### Crystals of four elements: Debye temperature, minimum optical phonon frequency and formation energy

The table below lists Debye temperature, minimum optical phonon frequency and formation energy for 10 crystals of four elements, all calculated with MACE-MPA-0 in MACE.

<table>
<tr><th>crystal</th><th>elastic Debye temperature (K)</th><th>min. optical phonon at Γ (cm⁻¹)</th><th>formation energy (eV/atom)</th></tr>
<tr><td>ZrHfVN3 (P-3m1)</td><td>527.37</td><td>73.39</td><td>-1.497</td></tr>
<tr><td>ScAl2GaN4 (P-42m)</td><td>674.80</td><td>194.23</td><td>-1.195</td></tr>
<tr><td>Y2AlInN4 (P-4m2)</td><td>432.21</td><td>95.84</td><td>-0.998</td></tr>
<tr><td>ZrNb2WN4 (Cm)</td><td>523.95</td><td>84.08</td><td>-0.876</td></tr>
<tr><td>CaMnPBr (P4/mmm)</td><td>331.06</td><td>32.95</td><td>-0.713</td></tr>
<tr><td>TiSbTe2Se2 (Pm)</td><td>126.25</td><td>45.75</td><td>-0.541</td></tr>
<tr><td>Al7CoCu4Ir4 (Cmm2)</td><td>372.35</td><td>46.45</td><td>-0.539</td></tr>
<tr><td>NbCr2WN2 (P4mm)</td><td>460.13</td><td>74.87</td><td>-0.497</td></tr>
<tr><td>AlCoRuGe (P4mm)</td><td>481.09</td><td>139.25</td><td>-0.412</td></tr>
<tr><td>TiIrRuW (P4mm)</td><td>268.34</td><td>71.27</td><td>-0.222</td></tr>
</table>

For CaMnPBr the minimum optical phonon frequency is 32.95 cm⁻¹, the lowest in the set, whereas ScAl2GaN4 reaches 194.23 cm⁻¹, the highest. There is a tendency for Debye temperature and minimum optical phonon frequency to rise together: where the Debye temperature is higher, the minimum optical phonon frequency is usually higher too. ZrHfVN3 goes against this: its Debye temperature is higher than that of Y2AlInN4 (527.37 K against 432.21 K), yet its minimum optical phonon frequency is lower, 73.39 cm⁻¹ against 95.84 cm⁻¹. For the 4 entries that contain aluminium, the mean minimum optical phonon frequency comes to 118.94 cm⁻¹. The remaining crystals average 63.72 cm⁻¹.